Calculated values: Poisson's ratio, lattice parameter c, elastic constant C12 and elastic constant C33 of crystals of space group R3c that contain oxygen

The table lists the calculated Poisson's ratio, lattice parameter c, elastic constant C12 and elastic constant C33 of 9 crystals of space group R3c that contain oxygen, obtained with SevenNet-0 in SevenNet 0.13.0.

```
crystal  Poisson's ratio  c (Å)  C12 (GPa)  C33 (GPa)
ZrMnO3            0.3245  14.65        121      185.9
CdSnO3            0.3139  14.34        136      172.7
ScFeO3            0.3212  14.12        146      217.8
GaInO3            0.3282  14.05        141      200.3
MgTiO3            0.3137  13.93        119      234.8
CrFeO3            0.3111  13.81        115      226.9
ScAlO3            0.2808  13.38        161      247.5
ZnSiO3            0.2677  12.54        187      325.9
Ag3AsO3           0.3674  10.22         48      109.0
```

In the table, the highest Poisson's ratio belongs to Ag3AsO3 (0.3674) and the lowest Poisson's ratio to ZnSiO3 (0.2677). As a tendency, a lower Poisson's ratio is found together with a higher elastic constant C33. GaInO3 runs against this tendency: its elastic constant C33 is higher than that of CdSnO3 (200.3 GPa vs. 172.7 GPa), but its Poisson's ratio is higher (0.3282 vs. 0.3139).